**Calculated minimum optical phonon frequency and elastic constant C12 of crystals that contain selenium**

For 8 crystals that contain selenium, we worked out the minimum optical phonon frequency and elastic constant C12. The method was PET-OMAD-S, and the program was UPET 0.3.1. The table shows the values.

| crystal | structure | min. optical phonon at Γ (cm⁻¹) | C12 (GPa) |
|---|---|---|---|
| Zr3TeSe3S2 | R3 | 69.5 | 20 |
| SnPbTeSe | R3m | 39.3 | 21 |
| ZnPbSeS | P3m1 | 25.4 | 28 |
| Ba2ZrTiSe6 | P-3m1 | -37.0 | 30 |
| Y4Se3 | R-3m | 65.5 | 30 |
| HgCdSe2 | R3m | 25.5 | 41 |
| MgCd5Se3S3 | P3m1 | 22.5 | 47 |
| MgGeTeSe | P4/mmm | -105.7 | 53 |

There is a trend in the table. Crystals with a higher elastic constant C12 tend to have a lower minimum optical phonon frequency. An exception is Y4Se3. Its elastic constant C12 is higher than that of ZnPbSeS, at 30 GPa against 28 GPa. Its minimum optical phonon frequency is higher, though, at 65.5 cm⁻¹ against 25.4 cm⁻¹.

A negative value in this table marks an imaginary phonon frequency. If one appears, the structure is not stable in this form.